Each of the 10 point defects in crystals that contain titanium in the table was calculated with r2SCAN using VASP, and the columns give their maximum gap near the Fermi level and outward shift of the neighbours.

```
crystal     crystal structure                                             defect  max. gap near the Fermi level (eV)  mean outward shift of neighbours (Å)
HfTiS4                     Pc                       Ti vacancy, cell of 23 atoms                                0.80                                   0.2
TiSi4C5                   R3m         Si vacancy (site 1 of 4), cell of 39 atoms                                0.86                                   0.3
TiSi2GeO8                Immm                       Si vacancy, cell of 35 atoms                                1.68                                   0.2
HfTiO4                  I-4m2                       Ti vacancy, cell of 29 atoms                                1.91                                   0.2
SrTiO3       cubic perovskite                        O vacancy, cell of 39 atoms                                2.41                                   0.1
ZrHf2TiO8               I-42m          O vacancy (3-fold site), cell of 23 atoms                                2.51                                   0.0
ZrHfTiGeO8                I-4         O vacancy (next to 1 Ti), cell of 23 atoms                                2.62                                  −0.1
TiO2                 P6_3/mmc          O vacancy (site 2 of 2), cell of 35 atoms                                2.67                                  −0.2
Zr3TiO8                 I-42m  Ti-on-Zr antisite (8-fold site), cell of 24 atoms                                2.77                                  −0.1
TiZn2O4                P4_322         Zn vacancy (6-fold site), cell of 27 atoms                                2.99                                   0.1
```

On the whole, the outward shift of the neighbours is smaller where the maximum gap near the Fermi level is larger. The Zn vacancy in TiZn2O4 and the O vacancy in ZrHfTiGeO8 show that the rule can fail. The maximum gap near the Fermi level is larger for the Zn vacancy in TiZn2O4 (2.99 eV) than for the O vacancy in ZrHfTiGeO8 (2.62 eV), whereas the outward shift of the neighbours is larger for the Zn vacancy in TiZn2O4 (0.1 Å) than for the O vacancy in ZrHfTiGeO8 (−0.1 Å). Among the entries, 3 crystals contain zirconium. Their outward shift of the neighbours averages −0.1 Å, while the others average 0.1 Å. The largest outward shift of the neighbours in the table belongs to the Si vacancy in TiSi4C5 (0.3 Å), the smallest to the O vacancy in TiO2 (−0.2 Å).